A look at the mean nearest-neighbour distance and formation energy of crystals that contain gallium

The table below lists the mean nearest-neighbour distance and formation energy of 11 crystals that contain gallium. I calculated all values with LDA in CP2K.

```
crystal            mean nearest-neighbour distance (Å)  formation energy (eV/atom)
Ga4TeSe2S (P3m1)                                  2.44                      −0.518
GaGe2SbTe5 (P3m1)                                 2.88                      −0.108
YGa2B3As6 (P3m1)                                  2.26                       0.069
Ga3InAs2N2 (P3m1)                                 2.15                      −0.104
Ga3InAsP3 (Cm)                                    2.37                      −0.331
YAl2Ga2InAs6 (Cm)                                 2.47                      −0.400
Al2GaBiAs2 (P3m1)                                 2.48                      −0.216
GaInSb2 (R3m)                                     2.67                      −0.108
Ga4SbAsN2 (P3m1)                                  2.16                      −0.204
GaInAsP (Pm)                                      2.43                      −0.268
Ga2PN (Pmn2_1)                                    2.05                      −0.395
```

The highest formation energy in the table belongs to YGa2B3As6, at 0.069 eV/atom, and the lowest to Ga4TeSe2S, at −0.518 eV/atom. There is no obvious pattern connecting the mean nearest-neighbour distance with the formation energy in this set.